Computed electron affinity and surface energy for a set of films with (11-20) faces

For 10 films with (11-20) faces, the electron affinity and surface energy were calculated with PBE. The program used was VASP. The table below shows the results.

| crystal | crystal structure | film | electron affinity (eV) | surface energy (J/m²) |
|---|---|---|---|---|
| ZnHg4S5(11-20) | R3m | 6.2 Å | 4.63 | 0.202 |
| Cd2Hg2SeS3(11-20) | P3m1 | 10.7 Å | 4.36 | 0.188 |
| BiSb(11-20) | R3m | 4.5 Å | 4.31 | 0.228 |
| ZnHgBiBr(11-20) | P3m1 | 7.0 Å | 4.06 | 0.066 |
| AlGaSbAs(11-20) | R3m | 8.4 Å | 4.02 | 0.504 |
| Al2TeC(11-20) | R3m | 11.0 Å | 3.96 | 0.315 |
| Zn3CdS4(11-20) | P3m1 | 9.8 Å | 3.94 | 0.321 |
| GaIn4Sb5(11-20) | R3m | 4.6 Å | 3.80 | 0.290 |
| KTiS2(11-20) | R-3m | 5.5 Å | 3.08 | 0.313 |
| Sc2SeC(11-20) | P3m1 | 5.7 Å | 2.72 | 0.699 |

As a rule of thumb for this table, the larger the electron affinity, the lower the surface energy. Not every pair of crystals follows it. The tendency does not hold for AlGaSbAs(11-20) and GaIn4Sb5(11-20). For AlGaSbAs(11-20), the electron affinity is 4.02 eV and the surface energy is 0.504 J/m². For GaIn4Sb5(11-20), they are 3.80 eV and 0.290 J/m². So AlGaSbAs(11-20) has the larger electron affinity but the higher surface energy. ZnHg4S5(11-20) and ZnHgBiBr(11-20) break the tendency too. The electron affinity of ZnHg4S5(11-20) is larger, at 4.63 eV compared with 4.06 eV for ZnHgBiBr(11-20), but its surface energy is higher, at 0.202 J/m² compared with 0.066 J/m². Although ZnHgBiBr(11-20) and AlGaSbAs(11-20) are almost equal in electron affinity (4.06 eV, 4.02 eV), they differ clearly in surface energy (0.066 J/m², 0.504 J/m²).